# Sheets that contain indium and their electron affinity, ionisation energy and minimum direct gap

This table covers 7 sheets that contain indium. Their electron affinity, ionisation energy and minimum direct gap were calculated with HSEsol using VASP. The geometries used here come from an earlier relaxation with PBEsol.

| crystal | electron affinity (eV) | ionisation energy (eV) | minimum direct gap (eV) |
|---|---|---|---|
| InS | 4.152 | 7.010 | 2.9 |
| GaInS2 | 3.990 | 6.946 | 3.1 |
| In2SeS | 4.143 | 6.745 | 2.7 |
| InSe | 4.074 | 6.579 | 2.6 |
| In2S3 | 3.860 | 6.512 | 2.7 |
| InTe | 3.610 | 5.971 | 2.4 |
| In2SbAsTe3Se3 | 4.958 | 5.833 | 1.2 |

Of the crystals listed, GaInS2 has the largest minimum direct gap, 3.1 eV, and In2SbAsTe3Se3 the smallest, 1.2 eV. A larger minimum direct gap goes, on the whole, with a higher ionisation energy. Against the trend, GaInS2 combines a larger minimum direct gap than InS (3.1 eV versus 2.9 eV) with a lower ionisation energy (6.946 eV versus 7.010 eV). A mean minimum direct gap of 2.9 eV holds for the 4 crystals that contain sulfur. For the remaining crystals it is 2.1 eV.